Computed surface energy, mean nearest-neighbour distance, ionisation energy and minimum direct gap across films with (010) faces that contain phosphorus

The table below lists the surface energy, mean nearest-neighbour distance, ionisation energy and minimum direct gap of 15 films with (010) faces that contain phosphorus, calculated with PBE in GPAW.

| crystal | crystal structure | film | surface energy (J/m²) | mean nearest-neighbour distance (Å) | ionisation energy (eV) | minimum direct gap (eV) |
|---|---|---|---|---|---|---|
| In3SbAsP(010) | Cm | 8.9 Å | 0.4 | 2.6259 | 4.882 | 0.91 |
| Al2In3As4P(010) | Cm | 6.3 Å | 0.6 | 2.4948 | 5.184 | 0.85 |
| Al2AsP(010) | Cm | 11.9 Å | 0.8 | 2.3895 | 5.508 | 1.52 |
| AlIn2AsP2(010) | Imm2 | 12.4 Å | 0.6 | 2.4590 | 5.182 | 1.21 |
| Al4SbAsP2(010) | Cm | 4.1 Å | 0.5 | 2.3714 | 5.668 | 2.07 |
| Al3BP4(010) | Cm | 9.3 Å | 0.6 | 2.1631 | 5.482 | 1.57 |
| MgSiP2(010) | Pna2_1 | 4.0 Å | 0.6 | 2.2426 | 5.915 | 1.70 |
| Al2GaAsP2(010) | Imm2 | 17.6 Å | 0.9 | 2.3915 | 5.317 | 1.65 |
| Al6SbAs4P(010) | Cm | 18.4 Å | 0.7 | 2.4550 | 5.174 | 1.25 |
| Al3AsP2(010) | Imm2 | 11.8 Å | 0.9 | 2.3779 | 5.483 | 1.66 |
| CdP2(010) | Pna2_1 | 11.0 Å | 0.7 | 2.3338 | 4.804 | 0.88 |
| P2Te3(010) | Pnma | 3.8 Å | 0.0 | 2.5237 | 4.997 | 1.32 |
| ZnSnAsP(010) | Cc | 8.2 Å | 0.6 | 2.4403 | 5.044 | 0.94 |
| BaPSe3(010) | P2_1/c | 8.1 Å | 0.4 | 2.4341 | 4.322 | 0.21 |
| Al2In2BP5(010) | Cm | 3.8 Å | 0.5 | 2.1888 | 5.666 | 1.89 |

By and large, ionisation energy increases along with minimum direct gap across these crystals. Compare P2Te3(010) with Al2In3As4P(010). The minimum direct gap of P2Te3(010) is larger (1.32 eV against 0.85 eV), yet its ionisation energy (4.997 eV) is lower than that of Al2In3As4P(010) (5.184 eV). Splitting the table, the 9 crystals that contain aluminium average 1.52 eV in minimum direct gap, while the remaining ones average 0.99 eV. At the top of the minimum direct gap range sits Al4SbAsP2(010) with 2.07 eV. At the bottom is BaPSe3(010) with 0.21 eV.